The table below lists the density and volume per atom of 12 crystals of two elements, calculated with BLYP+D3(BJ) in VASP 6.6.1.

```
crystal,structure,density (g/cm³),volume per atom (Å³)
WSi2,I4/mmm,9.99,13.30
HgTe,I-4m2,9.56,28.50
HfO2,rutile,9.22,12.64
PbTe,CsCl type,8.19,33.93
NbAs,I4_1md,8.12,17.16
PbS,Cmcm,7.65,25.98
PbS,WC type,7.42,26.79
Mn3Si,Fm-3m,7.33,10.92
YSe,rock salt,5.99,23.26
Li3Rh,Fm-3m,4.53,11.34
ZnS,P6_3mc,4.14,19.56
ZnS,wurtzite,4.13,19.58
```

No clear trend links the volume per atom to the density across this set. Density is the mean atomic mass divided by the volume per atom. With the mass in u and the volume in Å³, multiplying by 1.6605 gives the density in g/cm³. At 9.99 g/cm³, the density of WSi2 is the highest in the set. At the other end, ZnS (wurtzite) has a density of 4.13 g/cm³.